## Crystals of space group P6_3mc, calculated volume per atom and density

We ran PET-OMAD-S calculations in UPET 0.3.1 for 10 crystals of space group P6_3mc and report their volume per atom and density in the following table.

```
crystal,volume per atom (Å³),density (g/cm³)
Li6ZnS4,15.78,2.250
AlPO4,17.79,1.897
GeSn3C2,19.42,6.454
TaCuS2,15.81,8.104
ScAuGe,18.16,9.589
BaReO3,15.08,8.181
CuCSN,16.60,3.042
VSiC2,10.86,3.940
Zn3Se2S,21.30,5.018
NbC,12.84,6.786
```

The volume per atom does not follow the density in any clear way in this set. In this workflow the density is computed as mean atomic mass over volume per atom. For masses in u and volumes in Å³, the factor 1.6605 converts the result to g/cm³. At the top of the range in volume per atom sits Zn3Se2S with 21.30 Å³, and at the bottom VSiC2 with 10.86 Å³.